All the values in the table below come from calculations, not measurements: PET-MAD-S 1.6 in UPET was used to work out the change in volume per atom and distance to the site's neighbours of 11 point defects in crystals that contain lanthanum.

```json
[
  {"crystal": "LaCu5", "crystal structure": "P6/mmm", "defect": "16.7% Hf", "change in volume (%)": -1.92, "mean distance to neighbours (Å)": 3.056},
  {"crystal": "LaB6", "crystal structure": "Pm-3m", "defect": "Zr-doped, cell of 28 atoms", "change in volume (%)": -1.53, "mean distance to neighbours (Å)": 3.120},
  {"crystal": "La2Mg17", "crystal structure": "R-3m", "defect": "Lu-doped, cell of 38 atoms", "change in volume (%)": -0.71, "mean distance to neighbours (Å)": 3.736},
  {"crystal": "NaLaMg4Bi4", "crystal structure": "P2/m", "defect": "25% Te", "change in volume (%)": -0.55, "mean distance to neighbours (Å)": 3.167},
  {"crystal": "LaAlO3", "crystal structure": "R-3c", "defect": "12.5% Sr", "change in volume (%)": -0.19, "mean distance to neighbours (Å)": 2.712},
  {"crystal": "La4Sb3", "crystal structure": "I-43d", "defect": "Pb-doped, cell of 28 atoms", "change in volume (%)": 0.33, "mean distance to neighbours (Å)": 3.363},
  {"crystal": "LaZn2", "crystal structure": "cubic Laves", "defect": "6.25% Al", "change in volume (%)": 0.54, "mean distance to neighbours (Å)": 2.815},
  {"crystal": "LaPt3Si", "crystal structure": "P4mm", "defect": "Ge-doped, cell of 30 atoms", "change in volume (%)": 0.55, "mean distance to neighbours (Å)": 2.438},
  {"crystal": "La2TiMoN4", "crystal structure": "P-6m2", "defect": "C-doped, cell of 32 atoms", "change in volume (%)": 0.58, "mean distance to neighbours (Å)": 2.368},
  {"crystal": "Sr3LaSi8", "crystal structure": "R32", "defect": "Ge-doped, cell of 24 atoms", "change in volume (%)": 0.77, "mean distance to neighbours (Å)": 2.465},
  {"crystal": "LaRhGe3", "crystal structure": "I4mm", "defect": "Sn-doped, cell of 25 atoms", "change in volume (%)": 1.72, "mean distance to neighbours (Å)": 2.688}
]
```

Of the crystals in the table, Sn-doped LaRhGe3 has the largest change in volume per atom, at 1.72 %, and LaCu5 with 16.7% Hf has the smallest, at −1.92 %. The distance to the site's neighbours and the change in volume per atom tend to move in opposite directions in this table, although not without exception. Compare Pb-doped La4Sb3 with LaCu5 with 16.7% Hf. Although Pb-doped La4Sb3 has the larger distance to the site's neighbours of the two (3.363 Å and 3.056 Å), its change in volume per atom of 0.33 % is larger than the −1.92 % of LaCu5 with 16.7% Hf. Compare LaAlO3 with 12.5% Sr with Sn-doped LaRhGe3. Their distance to the site's neighbours is almost identical, at 2.712 Å and 2.688 Å, yet the change in volume per atom is −0.19 % for LaAlO3 with 12.5% Sr and 1.72 % for Sn-doped LaRhGe3.